Table of effective electron mass, minimum direct gap and effective hole mass for crystals that contain aluminium

The table lists the calculated effective electron mass, minimum direct gap and effective hole mass of 8 crystals that contain aluminium. All values were obtained with PBEsol in VASP 6.6.1.

| crystal | structure | electron mass (mₑ) | minimum direct gap (eV) | hole mass (mₑ) |
|---|---|---|---|---|
| AlIn2As3 | Cc | 0.026 | 0.34 | 0.1 |
| Sc4Al2GaInN8 | Cmmm | 0.262 | 0.78 | 0.3 |
| Al3InCd2Se8 | C2 | 0.160 | 1.65 | 0.4 |
| Al2CS | R3m | 0.317 | 1.68 | 0.5 |
| RbKAl2H8 | Cmmm | 0.394 | 2.33 | 0.8 |
| MgHfAl2O6 | R32 | 0.483 | 3.79 | 0.8 |
| Sc2AlN3 | Imm2 | 0.909 | 2.46 | 2.1 |
| Al2InF9 | P4/mmm | 0.648 | 5.13 | 2.8 |

The effective electron mass is largest for Sc2AlN3, at 0.909 mₑ, and smallest for AlIn2As3, at 0.026 mₑ. Across the table, the effective electron mass mostly increases with the effective hole mass. The tendency does not hold for Al3InCd2Se8 compared with Sc4Al2GaInN8. Although the effective hole mass of Al3InCd2Se8 is larger, at 0.4 mₑ against 0.3 mₑ, its effective electron mass of 0.160 mₑ is smaller than the 0.262 mₑ of Sc4Al2GaInN8.